**Calculated maximum atomic spin moment and density of states near the Fermi level of films that contain manganese**

This brief records the maximum atomic spin moment and density of states near the Fermi level calculated for 8 films that contain manganese. All values came from PBEsol calculations run in the unnamed code.

```
crystal,crystal structure,film,max. spin moment of an atom (μB),DOS within 0.2 eV of the Fermi level (states/eV per atom)
Mn2Fe3(001),Fmmm,9.9 Å,2.21,1.433
MnFeCo4(001),–,"8 Å, Mn at the surface",3.05,1.118
MnPt3(111),Cu3Au type,6.7 Å,3.94,1.115
MnCoP(010),Pnma,3.4 Å,2.81,0.854
Mn2CoNiP2(010),P2_1/m,5.1 Å,2.97,0.722
MnBe3(111),Cu3Au type,5.6 Å,1.08,0.670
MnFeB2(100),–,"7 Å, Fe at the surface",2.48,0.496
Mn3Co3H2F10(100),–,"10 Å, H at the surface",4.15,0.475
```

Mn3Co3H2F10(100) had the largest maximum atomic spin moment, at 4.15 μB, and MnBe3(111) the smallest, at 1.08 μB. Sorting by the maximum atomic spin moment did not bring the density of states near the Fermi level into any clear order here.